Calculated volume per atom, electronic permittivity, formation energy and maximum zone-centre phonon frequency without LO shift in crystals that contain strontium

This table covers 12 crystals that contain strontium. For each crystal it gives volume per atom, electronic permittivity, formation energy and maximum zone-centre phonon frequency without LO shift, as calculated with PBEsol in VASP 6.6.1.

```
crystal     structure  volume per atom (Å³)  electronic relative permittivity  formation energy (eV/atom)  max. phonon at Γ, no LO shift (cm⁻¹)
SrPH              R3m                  20.0                             7.180                       −0.78                                  2095
SrMgSe2          R-3m                  24.8                             6.153                       −1.62                                   253
SrMg2N2          P4mm                  16.2                             5.727                       −0.72                                   614
Sr2PBr           R-3m                  30.8                             5.697                       −1.64                                   234
Sr2CaSe3        P-3m1                  28.3                             5.566                       −2.05                                   229
BaSrBrN           R3m                  26.2                             5.544                       −1.36                                   365
BaSrScNbO6         R3                  13.4                             5.124                       −3.25                                   801
Sr2TiSnO6        I4/m                  12.5                             4.984                       −2.81                                   784
Sr2ZrSnO6        I4/m                  13.5                             4.365                       −2.89                                   778
Sr6GeO8         Fm-3m                  16.6                             3.748                       −2.61                                   477
SrWO4          I4_1/a                  14.5                             3.646                       −2.71                                   912
SrBr2        fluorite                  32.6                             3.430                       −2.28                                   113
```

In most pairs of crystals, the one with the higher formation energy also has the higher electronic permittivity. The tendency fails for SrBr2 and BaSrScNbO6. The formation energy is −2.28 eV/atom for SrBr2 and −3.25 eV/atom for BaSrScNbO6. The electronic permittivity is 3.430 for SrBr2 and 5.124 for BaSrScNbO6, so that of SrBr2 is lower. Of the crystals in the table, SrPH has the highest electronic permittivity, at 7.180. The lowest electronic permittivity belongs to SrBr2, at 3.430. A calculated crystal need not be one that can be made. Several of these exist only on paper.